In this section we look at 13 crystals that contain cadmium, whose mean nearest-neighbour distance, basal-plane Drude plasma energy and density were calculated with PBEsol in VASP and are given in the table below. We should add that the mean atomic mass does not come from the calculations, since it is fixed by the chemical formula alone.

| crystal | structure | mean nearest-neighbour distance (Å) | basal-plane Drude plasma energy (eV) | density (g/cm³) | mean atomic mass (u) |
|---|---|---|---|---|---|
| Be5Cd | R32 | 2.33 | 5.250 | 4.25 | 26.2 |
| Mg5Cd | P-62m | 3.10 | 6.140 | 3.00 | 39.0 |
| SrCd2Si2 | P-3m1 | 2.75 | 4.516 | 5.01 | 73.7 |
| Li2CdAg3 | P-3m1 | 2.69 | 7.117 | 7.68 | 75.0 |
| TiCd | P4/nmm | 2.83 | 4.542 | 7.32 | 80.1 |
| CdRhGe3 | I4mm | 2.58 | 6.234 | 7.91 | 86.6 |
| BeCd5 | R32 | 2.88 | 7.053 | 8.36 | 95.2 |
| MgCd5 | P-62m | 3.00 | 5.853 | 7.86 | 97.7 |
| Zr2Cd | I4/mmm | 3.03 | 4.328 | 7.64 | 98.3 |
| LaCd2Ge2 | P-3m1 | 2.78 | 4.605 | 6.99 | 101.8 |
| CdAg2Au | P-3m1 | 2.89 | 7.786 | 12.52 | 131.3 |
| CdAu | NiAs type | 2.76 | 7.327 | 11.84 | 154.7 |
| CdHg2 | P6/mmm | 2.98 | 8.580 | 12.38 | 171.2 |

In the table, CdHg2 has the highest basal-plane Drude plasma energy and Zr2Cd the lowest, with values of 8.580 eV and 4.328 eV respectively. We can see a general tendency here: where the basal-plane Drude plasma energy is higher, the density is mostly higher as well. Mg5Cd is one case that doesn't fit. Its basal-plane Drude plasma energy of 6.140 eV is higher than the 4.328 eV of Zr2Cd. Its density of 3.00 g/cm³ is lower than the 7.64 g/cm³ of Zr2Cd. Compare Mg5Cd with CdRhGe3: their basal-plane Drude plasma energy is almost the same, 6.140 eV against 6.234 eV, while their density stands well apart, 3.00 g/cm³ against 7.91 g/cm³.